Calculations with PBEsol, performed in Quantum ESPRESSO 7.5, yield the surface energy, work function and density of states near the Fermi level of the 8 films with (110) faces listed below.

| crystal | crystal structure | film | surface energy (J/m²) | work function (eV) | DOS within 0.2 eV of the Fermi level (states/eV per atom) |
|---|---|---|---|---|---|
| CoNiPdPt(110) | P4mm | 5.6 Å | 2.390 | 5.2 | 1.4 |
| Nb3Mo4(110) | C2/m | 4.4 Å | 3.082 | 4.4 | 1.3 |
| MnAlCo2(110) | Heusler | 8.0 Å | 2.706 | 4.8 | 1.0 |
| NiCu5(110) | P4/mmm | 3.6 Å | 1.997 | 4.9 | 0.8 |
| LaSe(110) | rock salt | 6.4 Å | 0.977 | 2.5 | 0.6 |
| TiAlNiRu(110) | P4mm | 10.7 Å | 2.091 | 4.6 | 0.4 |
| NiPtSiGe(110) | P4mm | 7.0 Å | 0.931 | 4.8 | 0.3 |
| MnAu4(110) | I4/m | 4.5 Å | 1.333 | 5.1 | 0.3 |

The surface energy ranges from 0.931 J/m² for NiPtSiGe(110) to 3.082 J/m² for Nb3Mo4(110). A higher density of states near the Fermi level goes, as a rule, with a higher surface energy. A counterexample is provided by CoNiPdPt(110) and Nb3Mo4(110). The density of states near the Fermi level is 1.4 states/eV per atom for CoNiPdPt(110) and 1.3 states/eV per atom for Nb3Mo4(110), so that of CoNiPdPt(110) is higher. The surface energy is 2.390 J/m² for CoNiPdPt(110) and 3.082 J/m² for Nb3Mo4(110), so that of CoNiPdPt(110) is lower.